The table below lists the shear modulus, volume per atom and longitudinal speed of sound of 11 crystals of three elements, as calculated with PBEsol in Quantum ESPRESSO.

| crystal | structure | shear modulus (GPa) | volume per atom (Å³) | longitudinal speed of sound (km/s) |
|---|---|---|---|---|
| ScZrN2 | P4/mmm | 179.60 | 11.437 | 9.019 |
| Y2MgB6 | R-3m | 135.80 | 11.144 | 8.824 |
| LiZnN | half-Heusler | 93.75 | 9.499 | 7.082 |
| NiIrSi4 | P4/mmm | 52.77 | 14.117 | 5.945 |
| ZnBeSe2 | R3m | 37.31 | 19.580 | 4.957 |
| Hf2TeN2 | Immm | 54.61 | 18.899 | 4.666 |
| PtWGe2 | Heusler | 78.14 | 14.873 | 4.600 |
| La2SbP | P4/mmm | 37.38 | 30.266 | 4.420 |
| Ga2InSb3 | I-4m2 | 25.97 | 30.431 | 3.844 |
| RbAg3Br4 | Pm-3m | 10.16 | 26.521 | 2.932 |
| Cs3KH4 | Pm-3m | 7.93 | 28.808 | 2.605 |

A tendency can be seen in the table: where the longitudinal speed of sound is higher, the volume per atom is usually smaller. The trend does not hold for ScZrN2 and LiZnN: although ScZrN2 has the higher longitudinal speed of sound of the two (9.019 km/s against 7.082 km/s), its volume per atom of 11.437 Å³ is larger than the 9.499 Å³ of LiZnN.